## Net spin moments per atom in crystals that contain vanadium

This table gives calculated net spin moments per atom of 10 crystals that contain vanadium. The calculations were done with r2SCAN in the unnamed plane-wave code. The calculations start from structures that had already been relaxed with PBE+D3(BJ). The mean atomic mass needs no calculation, since it follows from each formula.

```
crystal            mean atomic mass (u)  net moment per atom (μB)
V2TeSeS2 (P3m1)                    62.1                      0.32
VBiP2Br2 (Pm)                      80.3                      0.06
VSeS (P-6m2)                       54.0                      0.31
ScVF6 (P-31m)                      26.2                      0.25
VWSe4 (P-6m2)                      91.8                      0.16
ScVTe2Se2 (P-6m2)                  84.8                      0.23
VS2 (Pa-3)                         38.4                      1.00
ScVCl6 (P-31m)                     38.6                      0.25
Hf2V2SeS7 (P3m1)                   63.5                      0.17
VSnSe4 (P3m1)                      80.9                      0.18
```

Crystals with larger net spin moments per atom mostly have lower mean atomic masses. The trend does not always hold. V2TeSeS2 has a larger net spin moment per atom than ScVF6 (0.32 μB against 0.25 μB), yet its mean atomic mass is higher: 62.1 u compared with 26.2 u. The net spin moment per atom ranges from 0.06 μB for VBiP2Br2 to 1.00 μB for VS2.